The table lists the transverse speed of sound and volume per atom of 12 crystals that contain arsenic. All values were calculated with PET-MAD-S 1.6 in UPET.

| crystal | transverse speed of sound (km/s) | volume per atom (Å³) |
|---|---|---|
| GaIn2Sb2As (Pm) | 2.080 | 30.685 |
| AlGaIn2Sb2As2 (P-4m2) | 2.292 | 28.636 |
| In2AsP (P2_1/m) | 2.324 | 27.283 |
| Ga3AgAs2Te2 (P-4m2) | 2.094 | 26.614 |
| AlGaSbAs (Cm) | 2.698 | 25.911 |
| Al2In3As2P3 (Cm) | 2.796 | 24.495 |
| AlGa2As2P (I-4m2) | 3.116 | 21.967 |
| AlIn4As3N2 (C2) | 2.631 | 20.988 |
| Ga4As3F3 (C2) | 2.244 | 18.739 |
| Al4Ga2In2As5N3 (Pm) | 3.083 | 18.659 |
| Al5GaIn2As5N3 (Pm) | 3.160 | 18.439 |
| Ru2Mo2As3C (P3m1) | 2.732 | 13.961 |

Of all entries, the volume per atom of GaIn2Sb2As is largest (30.685 Å³). That of Ru2Mo2As3C is smallest (13.961 Å³). Crystals with a larger volume per atom mostly have a lower transverse speed of sound. This is a tendency, not a strict rule. Against this tendency, the transverse speed of sound of AlGaSbAs (2.698 km/s) is higher than that of Ga4As3F3 (2.244 km/s), although AlGaSbAs has a larger volume per atom (25.911 Å³ against 18.739 Å³).

Whether each of these crystals can actually be made is not shown by such calculations. Some are known only on paper.